# Table of formation energy, density and mean nearest-neighbour distance for crystals of space group Pc that contain phosphorus

This table gives formation energy, density and mean nearest-neighbour distance for 11 crystals of space group Pc that contain phosphorus. The values are not measured. They were calculated with PBEsol, using VASP 6.6.1.

```
crystal    formation energy (eV/atom)  density (g/cm³)  mean nearest-neighbour distance (Å)
In4Sb2AsP                      -0.096             5.48                                2.641
HgPdP4                         -0.100             6.63                                2.283
CdPdP4                         -0.170             5.32                                2.276
MgAs3P                         -0.204             4.20                                2.403
ZnPdP4                         -0.251             4.90                                2.251
Ga4As3P                        -0.333             5.05                                2.401
Nb4SbAsP2                      -0.724             7.59                                2.534
Ta2AsP                         -0.790            11.94                                2.538
TaNbAsP                        -0.855             9.67                                2.540
TaNbP2                         -1.066             8.99                                2.513
Nb2AsPO8                       -2.172             4.48                                1.788
```

In general, the mean nearest-neighbour distance is larger where the density is higher, although there are exceptions. Compare CdPdP4 and MgAs3P. CdPdP4 has the higher density, 5.32 g/cm³ against 4.20 g/cm³. Its mean nearest-neighbour distance, however, is smaller: 2.276 Å against 2.403 Å. Consider the series ZnPdP4 2.251 Å, CdPdP4 2.276 Å, HgPdP4 2.283 Å. One element is replaced by the next one down the same group, and each time the mean nearest-neighbour distance increases.